The table lists 9 crystals that contain tantalum with their mean nearest-neighbour distance and density, calculated with PET-OMAD-S in UPET. The mean atomic mass is not a result of the calculations. It follows from the formula.

```
crystal             structure  mean nearest-neighbour distance (Å)  density (g/cm³)  mean atomic mass (u)
TaGe2Pb                  Pmm2                               2.6467             8.85                   133
KTaSe3       cubic perovskite                               2.7293             5.92                    91
Ta2NbSi2C5               Imm2                               2.0811             9.43                    57
Sr2TaInO6               Fm-3m                               2.1656             6.94                    57
NaTaO3                   Pnma                               2.0668             7.10                    50
TiTa                     R-3m                               2.8950            10.94                   114
Ta4InTe4Se4             F-43m                               2.5993             8.32                   128
TaVO5                      Pm                               1.8178             5.98                    45
Ta5VN6                     Cm                               2.0609            13.20                    87
```

Crystals with a larger mean nearest-neighbour distance mostly have a higher mean atomic mass as well. For KTaSe3 and Ta4InTe4Se4, the mean nearest-neighbour distance is 2.7293 Å and 2.5993 Å, and the mean atomic mass is 91 u and 128 u. Here the crystal with the larger mean nearest-neighbour distance has the lower mean atomic mass, against the tendency. Of all entries, TiTa has the largest mean nearest-neighbour distance (2.8950 Å) and TaVO5 has the smallest (1.8178 Å). NaTaO3 and Ta5VN6 show that a similar mean nearest-neighbour distance need not mean a similar mean atomic mass. The mean nearest-neighbour distances are 2.0668 Å and 2.0609 Å, the mean atomic masses 50 u and 87 u.